For 19 crystals that contain arsenic, densities of states near the Fermi level were calculated with PBE, using GPAW 26.7.0. The table gives the results. These calculations used structures already relaxed with PBEsol. No calculation went into the mean atomic mass. It is taken from the formula.

| crystal | structure | DOS within 0.2 eV of the Fermi level (states/eV per atom) | mean atomic mass (u) |
|---|---|---|---|
| Al4AsPN2 | Pm | 0.088 | 30 |
| KCrAs | P4/nmm | 0.832 | 55 |
| Ga2AsN | P3m1 | 0.135 | 57 |
| CoAgSi2As2 | R3m | 0.446 | 62 |
| MnCuAs | Pmm2 | 0.630 | 64 |
| V2Ga3As3 | R32 | 0.606 | 67 |
| SrV2As2 | P-3m1 | 0.496 | 68 |
| SrNi2As2 | P4/nmm | 0.636 | 71 |
| Mn2Cu2SbAs | P4mm | 0.357 | 72 |
| SrZn2As2 | P4/nmm | 0.255 | 74 |
| Zn2Ni2SbAs | P4mm | 0.409 | 74 |
| AlGa2InSbAs3 | Pmm2 | 0.011 | 78 |
| SrNiAgAs2 | I-4m2 | 0.367 | 81 |
| HfTiGa2As2 | C2 | 0.312 | 86 |
| WMo4As4P | Cm | 0.446 | 90 |
| AgSnAs | P4_2/mmc | 0.309 | 101 |
| SbAsTe2Se | Imm2 | 0.576 | 106 |
| CuAuAs | P4/nmm | 0.359 | 112 |
| InPt2As | Pmn2_1 | 0.294 | 145 |

0.832 states/eV per atom for KCrAs is the highest density of states near the Fermi level listed. The lowest is 0.011 states/eV per atom, for AlGa2InSbAs3. In this table, density of states near the Fermi level and mean atomic mass show no clear relation.

Such calculations leave open whether all of these crystals can be made. Some of them exist only on paper.